### Point defects in crystals that contain magnesium: maximum atomic spin moment and maximum gap near the Fermi level

I calculated the maximum atomic spin moment and maximum gap near the Fermi level of 8 point defects in crystals that contain magnesium with LDA, using CP2K, and the values are collected in the table below. Before these calculations I had relaxed the crystal structures with r2SCAN.

```json
[
  {"crystal": "Mg5ZnO6", "crystal structure": "C2/m", "defect": "Mg vacancy (site 3 of 3), cell of 23 atoms", "max. spin moment of an atom (μB)": 0.297, "max. gap near the Fermi level (eV)": 3.6},
  {"crystal": "MgMoO4", "crystal structure": "C2/m", "defect": "Ag-doped, cell of 24 atoms", "max. spin moment of an atom (μB)": 0.438, "max. gap near the Fermi level (eV)": 2.4},
  {"crystal": "MgZnO2", "crystal structure": "P3m1", "defect": "Zn vacancy, cell of 35 atoms", "max. spin moment of an atom (μB)": 0.331, "max. gap near the Fermi level (eV)": 1.8},
  {"crystal": "MgV2O6", "crystal structure": "C2/m", "defect": "V vacancy, cell of 26 atoms", "max. spin moment of an atom (μB)": 0.976, "max. gap near the Fermi level (eV)": 1.5},
  {"crystal": "Mg2Zn2CdO5", "crystal structure": "Cm", "defect": "Zn vacancy (site 1 of 2), cell of 29 atoms", "max. spin moment of an atom (μB)": 0.389, "max. gap near the Fermi level (eV)": 1.2},
  {"crystal": "Mg7ZnS8", "crystal structure": "Cmmm", "defect": "Ag-doped, cell of 48 atoms", "max. spin moment of an atom (μB)": 0.182, "max. gap near the Fermi level (eV)": 1.0},
  {"crystal": "Mg2CdSe2S", "crystal structure": "Cmc2_1", "defect": "25% As", "max. spin moment of an atom (μB)": 0.658, "max. gap near the Fermi level (eV)": 1.0},
  {"crystal": "MgZnCdO3", "crystal structure": "Cm", "defect": "16.7% Ag", "max. spin moment of an atom (μB)": 0.295, "max. gap near the Fermi level (eV)": 0.2}
]
```

I can't find any clear relation between maximum atomic spin moment and maximum gap near the Fermi level in this table.